**Band gaps of crystals that contain magnesium**

We ran rSCAN calculations in VASP for 7 crystals that contain magnesium. The table shows the resulting band gaps. Before the calculations, the structures were relaxed with r2SCAN. Unlike the other columns, the mean atomic mass follows directly from the formula.

| crystal | structure | mean atomic mass (u) | band gap (eV) |
|---|---|---|---|
| MgSnS2 | P4/mmm | 51.78 | 0.00 |
| MgSe | zinc blende | 51.64 | 3.28 |
| Mg2Ge | antifluorite | 40.41 | 0.41 |
| MgMoN2 | P3m1 | 37.07 | 0.00 |
| Mg2Nb2O7 | C2/m | 31.49 | 3.85 |
| MgNi2O4 | spinel | 29.38 | 0.00 |
| Mg3P2 | Pn-3m | 26.97 | 1.39 |

There is no clear trend between band gap and mean atomic mass among these crystals.